Overview of the Fermi velocity and density of states near the Fermi level of crystals of three elements

The table below lists the Fermi velocity and density of states near the Fermi level of 8 crystals of three elements, which I calculated with LDA in GPAW. The structures used here are those obtained from an earlier relaxation with PBEsol. Note on the mean atomic mass: it follows from the formula and does not depend on the calculations.

```
crystal     structure  mean atomic mass (u)  mean Fermi velocity (×10⁵ m/s)  DOS within 0.2 eV of the Fermi level (states/eV per atom)
NaLiO2         P4/mmm                  15.5                            1.22                                                       1.98
NaCdO2         P4/mmm                  41.8                            2.01                                                       0.97
CoCuS2           R-3m                  46.6                            2.79                                                       0.63
ZrMoC2         P4/mmm                  52.8                            6.27                                                       0.42
AlInSi   half-Heusler                  56.6                            9.82                                                       0.22
Co2CuRu          Imm2                  70.6                            1.96                                                       1.41
ZrWN2           P-3m1                  75.8                            3.96                                                       0.28
Cu2AuSn          P3m1                 110.7                            9.39                                                       0.34
```

In this set, the density of states near the Fermi level is highest for NaLiO2 and lowest for AlInSi. Looking at the Fermi velocities and densities of states near the Fermi level together, a higher Fermi velocity is mostly accompanied by a lower density of states near the Fermi level. For ZrMoC2 and ZrWN2, the trend is reversed: ZrMoC2 has the higher Fermi velocity of the two (6.27 ×10⁵ m/s and 3.96 ×10⁵ m/s), but the density of states near the Fermi level of ZrMoC2 (0.42 states/eV per atom) is higher than that of ZrWN2 (0.28 states/eV per atom).